# The product of resistivity and mean free path, electron mean free path at 300 K and formation energy of crystals of the CsCl type

My calculations with r2SCAN in the unnamed plane-wave code gave the product of resistivity and mean free path, electron mean free path at 300 K and formation energy of the 9 crystals of the CsCl type shown in the table.

| crystal | resistivity × mean free path (×10⁻¹⁶ Ω m²) | electron mean free path at 300 K (nm) | formation energy (eV/atom) |
|---|---|---|---|
| ReW | 5.1 | 3 | 0.067 |
| TaV | 4.0 | 2 | 0.026 |
| NaSr | 16.1 | 33 | 0.024 |
| NbW | 6.9 | 16 | -0.036 |
| TaMo | 6.9 | 16 | -0.195 |
| SrCd | 13.8 | 8 | -0.345 |
| ScAl | 19.8 | 14 | -0.494 |
| MgAu | 8.8 | 16 | -0.608 |
| AlIr | 24.4 | 123 | -1.037 |

As far as I can see, the product of resistivity and mean free path tends to be smaller where the formation energy is higher, with some exceptions. An example that breaks the pattern is NaSr compared with TaMo. Its formation energy (0.024 eV/atom) is higher than that of TaMo (-0.195 eV/atom), and still its product of resistivity and mean free path (16.1 ×10⁻¹⁶ Ω m²) is larger than the 6.9 ×10⁻¹⁶ Ω m² of TaMo. The formation energy ranges from -1.037 eV/atom for AlIr to 0.067 eV/atom for ReW.